The table below gives mean nearest-neighbour distance, maximum atomic spin moment and band gap for 6 crystals of space group P6_3mc. All values were obtained from PBEsol calculations carried out in the unnamed code.

| crystal | mean nearest-neighbour distance (Å) | max. spin moment of an atom (μB) | band gap (eV) |
|---|---|---|---|
| Li6MnO4 | 1.90 | 3.5 | 1.73 |
| MnInCu4 | 2.54 | 4.0 | 0.00 |
| Rb6MnO4 | 2.41 | 3.4 | 0.00 |
| CaFeSO | 2.07 | 2.9 | 0.00 |
| K6MnO4 | 2.37 | 3.6 | 0.00 |
| MnAg6O4 | 2.02 | 1.3 | 0.00 |

The largest mean nearest-neighbour distance in the table belongs to MnInCu4 (2.54 Å), and the smallest to Li6MnO4 (1.90 Å). The band gap and the mean nearest-neighbour distance broadly move in opposite directions: a larger band gap usually goes with a smaller mean nearest-neighbour distance.